### Point defects in crystals that contain arsenic and their change in volume per atom and distance to the site's neighbours

The table below lists the change in volume per atom and distance to the site's neighbours of 12 point defects in crystals that contain arsenic, calculated with GFN1-xTB in tblite.

```
crystal    crystal structure                      defect  change in volume (%)  mean distance to neighbours (Å)
In5As4P                   Cm                    6.67% Zn                 −0.35                            2.532
Ga3AlAs4                  Pm  Si-doped, cell of 32 atoms                  0.23                            2.365
Al2AsP                 P-4m2   S-doped, cell of 32 atoms                  1.77                            2.415
Al2GaAs2P                 Cm  Se-doped, cell of 36 atoms                  1.85                            2.511
Al2Ga3As5                R3m  Si-doped, cell of 30 atoms                  0.88                            2.364
GaAlAs2                   Cm  Si-doped, cell of 24 atoms                  0.07                            2.358
Al2GaAs3               I-4m2                     16.7% S                  2.37                            2.479
Al5Ga2As7                 C2  Si-doped, cell of 28 atoms                  0.21                            2.359
Ga4SbAsP2               P3m1  Se-doped, cell of 32 atoms                  0.24                            2.587
InAs             zinc blende  Ag-doped, cell of 32 atoms                 −1.06                            2.548
In3AsP2                 Pmm2  Sb-doped, cell of 24 atoms                  1.48                            2.782
AlGaAsP                  R3m  In-doped, cell of 28 atoms                  1.32                            2.653
```

Of all entries, Sb-doped In3AsP2 has the largest distance to the site's neighbours (2.782 Å) and Si-doped GaAlAs2 the smallest (2.358 Å). Between change in volume per atom and distance to the site's neighbours, the table shows no evident trend. Taking only the 8 crystals that contain aluminium, the mean distance to the site's neighbours comes to 2.438 Å. The remaining crystals give 2.612 Å.